### Comparison of crystals that contain silicon by mean nearest-neighbour distance and density

The 8 crystals that contain silicon in the table were treated with PET-OMat-S+D3(BJ) in UPET, and their mean nearest-neighbour distance and density are given as calculated. The column of mean atomic mass is fixed by the composition and does not depend on the calculations.

| crystal | structure | mean nearest-neighbour distance (Å) | density (g/cm³) | mean atomic mass (u) |
|---|---|---|---|---|
| CdCu2SiTe4 | I-42m | 2.5799 | 5.9 | 97 |
| Ti3Pt3SiGe2 | I-4m2 | 2.5433 | 9.8 | 100 |
| TiPtSi | Pnma | 2.4525 | 10.4 | 90 |
| CrSi2 | P6_222 | 2.4418 | 5.2 | 36 |
| NiSi3P4 | I-42m | 2.1869 | 3.3 | 33 |
| Ge2SiN4 | Imma | 1.8964 | 5.8 | 33 |
| SiC | P6_3mc | 1.8811 | 3.2 | 20 |
| CuSiO3 | Pmma | 1.6973 | 4.0 | 28 |

Ordered by mean atomic mass, the crystals fall roughly into the same order of density. One departure from this trend concerns CdCu2SiTe4 and TiPtSi. Although the mean atomic mass of CdCu2SiTe4 is higher (97 u versus 90 u), its density is lower (5.9 g/cm³ versus 10.4 g/cm³). CdCu2SiTe4 has the heavier atoms, yet its density is below that of TiPtSi. The cause is the volume per atom, 27.374 Å³ against 14.419 Å³, which enters the density as the denominator under the mean atomic mass.